For 7 crystals that contain tellurium, the mean nearest-neighbour distance and minimum direct gap were calculated with rev-vdW-DF2 using VASP, and the results are collected in the following table. Unlike the other columns, the mean atomic mass does not come from the calculations. It is fixed by the formula of each crystal.

<table>
<tr><th>crystal</th><th>mean atomic mass (u)</th><th>mean nearest-neighbour distance (Å)</th><th>minimum direct gap (eV)</th></tr>
<tr><td>W4TeSe6S (Cm)</td><td>114</td><td>2.529</td><td>1.21</td></tr>
<tr><td>Mo2Te3S (Cm)</td><td>101</td><td>2.572</td><td>0.95</td></tr>
<tr><td>WTeSe (P3m1)</td><td>130</td><td>2.623</td><td>0.39</td></tr>
<tr><td>Bi4Te3S3 (R3m)</td><td>131</td><td>2.972</td><td>0.30</td></tr>
<tr><td>Pb8TeSe5S2 (Pm)</td><td>140</td><td>3.030</td><td>0.25</td></tr>
<tr><td>Pb2TeSe (P2_1/m)</td><td>155</td><td>3.124</td><td>0.56</td></tr>
<tr><td>Bi2Te3 (R-3m)</td><td>160</td><td>3.124</td><td>0.26</td></tr>
</table>

The minimum direct gap ranges from 0.25 eV for Pb8TeSe5S2 to 1.21 eV for W4TeSe6S. The mean atomic mass and the minimum direct gap broadly move in opposite directions. Where the mean atomic mass is higher, the minimum direct gap is usually smaller. The trend does not hold for every pair. For Pb2TeSe the mean atomic mass is 155 u, higher than the 131 u of Bi4Te3S3, but the minimum direct gap of Pb2TeSe is 0.56 eV, which is larger than the 0.30 eV found for Bi4Te3S3.